Computed formation energy, volume per atom and density of crystals that contain iridium

We compute the formation energy, volume per atom and density of 8 crystals that contain iridium with PBEsol, using VASP, and collect the results in the table.

```json
[
  {"crystal": "FeNiIr2", "structure": "P-6m2", "formation energy (eV/atom)": -0.02, "volume per atom (Å³)": 12.468, "density (g/cm³)": 16.614},
  {"crystal": "PtIr3Si2Ge2", "structure": "Pm", "formation energy (eV/atom)": -0.57, "volume per atom (Å³)": 14.951, "density (g/cm³)": 13.510},
  {"crystal": "AgIrRu2", "structure": "Pmm2", "formation energy (eV/atom)": 0.41, "volume per atom (Å³)": 14.324, "density (g/cm³)": 14.556},
  {"crystal": "Y4Cu3Ir", "structure": "Im-3m", "formation energy (eV/atom)": -0.39, "volume per atom (Å³)": 19.813, "density (g/cm³)": 7.737},
  {"crystal": "AgIrGe2", "structure": "Pmn2_1", "formation energy (eV/atom)": -0.06, "volume per atom (Å³)": 16.471, "density (g/cm³)": 11.224},
  {"crystal": "CuIr2", "structure": "P4/mmm", "formation energy (eV/atom)": 0.91, "volume per atom (Å³)": 14.982, "density (g/cm³)": 16.551},
  {"crystal": "NbIr2MoSi2", "structure": "Pmn2_1", "formation energy (eV/atom)": -0.74, "volume per atom (Å³)": 14.324, "density (g/cm³)": 12.162},
  {"crystal": "NiIrGe", "structure": "Pmn2_1", "formation energy (eV/atom)": -0.24, "volume per atom (Å³)": 13.032, "density (g/cm³)": 13.742}
]
```

Of all entries, Y4Cu3Ir has the largest volume per atom, at 19.813 Å³, and FeNiIr2 has the smallest, at 12.468 Å³. Where the volume per atom is larger, the density is usually lower. CuIr2 and NbIr2MoSi2 run against this tendency: CuIr2 has the larger volume per atom of the two (14.982 Å³ against 14.324 Å³), yet its density, 16.551 g/cm³, is higher than that of NbIr2MoSi2, 12.162 g/cm³. CuIr2 has more volume per atom than NbIr2MoSi2, yet it is denser. Its atoms weigh 149 u on average, compared with 105 u for NbIr2MoSi2, and this accounts for the difference.